## Films with (110) faces: ionisation energy and band gap

So far, 19 films with (110) faces have been calculated with HSE06 in VASP, and their ionisation energy and band gap are listed in the table. All structures come from an earlier relaxation with LDA.

```json
[
  {"crystal": "CuAsN2(110)", "crystal structure": "I-42d", "film": "9.6 Å", "ionisation energy (eV)": 5.818, "band gap (eV)": 0.5},
  {"crystal": "InSb(110)", "crystal structure": "zinc blende", "film": "6.8 Å", "ionisation energy (eV)": 4.921, "band gap (eV)": 0.6},
  {"crystal": "GaAs(110)", "crystal structure": "Pa-3", "film": "12.2 Å", "ionisation energy (eV)": 4.920, "band gap (eV)": 0.8},
  {"crystal": "In3Sb2As(110)", "crystal structure": "–", "film": "14 Å, As at the surface", "ionisation energy (eV)": 4.944, "band gap (eV)": 1.1},
  {"crystal": "AlSb(110)", "crystal structure": "zinc blende", "film": "15.2 Å", "ionisation energy (eV)": 5.269, "band gap (eV)": 1.1},
  {"crystal": "LuYN2(110)", "crystal structure": "P4/mmm", "film": "9.5 Å", "ionisation energy (eV)": 3.715, "band gap (eV)": 1.1},
  {"crystal": "GaSb(110)", "crystal structure": "zinc blende", "film": "8.6 Å", "ionisation energy (eV)": 4.898, "band gap (eV)": 1.2},
  {"crystal": "CdO(110)", "crystal structure": "zinc blende", "film": "10.6 Å", "ionisation energy (eV)": 6.570, "band gap (eV)": 1.5},
  {"crystal": "InCuTe2(110)", "crystal structure": "I-42d", "film": "4.3 Å", "ionisation energy (eV)": 5.254, "band gap (eV)": 1.8},
  {"crystal": "InAlN2(110)", "crystal structure": "I-42d", "film": "8.2 Å", "ionisation energy (eV)": 5.926, "band gap (eV)": 2.1},
  {"crystal": "GaCuSe2(110)", "crystal structure": "I-42d", "film": "7.8 Å", "ionisation energy (eV)": 5.769, "band gap (eV)": 2.2},
  {"crystal": "ScAlN2(110)", "crystal structure": "P4/mmm", "film": "12.8 Å", "ionisation energy (eV)": 4.171, "band gap (eV)": 2.3},
  {"crystal": "ZnTe(110)", "crystal structure": "zinc blende", "film": "10.6 Å", "ionisation energy (eV)": 5.592, "band gap (eV)": 2.5},
  {"crystal": "CdTe(110)", "crystal structure": "zinc blende", "film": "4.5 Å", "ionisation energy (eV)": 5.782, "band gap (eV)": 2.8},
  {"crystal": "ZnSe(110)", "crystal structure": "zinc blende", "film": "7.9 Å", "ionisation energy (eV)": 6.268, "band gap (eV)": 3.1},
  {"crystal": "Ga2S3(110)", "crystal structure": "Imm2", "film": "13.7 Å", "ionisation energy (eV)": 7.107, "band gap (eV)": 3.5},
  {"crystal": "BeSe(110)", "crystal structure": "zinc blende", "film": "3.6 Å", "ionisation energy (eV)": 6.915, "band gap (eV)": 4.4},
  {"crystal": "TiO2(110)", "crystal structure": "I4_1/amd", "film": "5.3 Å", "ionisation energy (eV)": 8.212, "band gap (eV)": 4.5},
  {"crystal": "Cs2NaScF6(110)", "crystal structure": "Fm-3m", "film": "12.1 Å", "ionisation energy (eV)": 9.240, "band gap (eV)": 7.8}
]
```

Ranked by ionisation energy, Cs2NaScF6(110) stands at the top with 9.240 eV and LuYN2(110) at the bottom with 3.715 eV. In general, the band gap is larger where the ionisation energy is higher, with some exceptions. For CuAsN2(110) and ScAlN2(110), things go the other way: CuAsN2(110) leads in ionisation energy with 5.818 eV against 4.171 eV, but its band gap is smaller, at 0.5 eV compared with 2.3 eV. Another exception concerns CdO(110) and ZnTe(110). With 6.570 eV against 5.592 eV, CdO(110) has the higher ionisation energy of the two, but its band gap (1.5 eV) is smaller than that of ZnTe(110) (2.5 eV).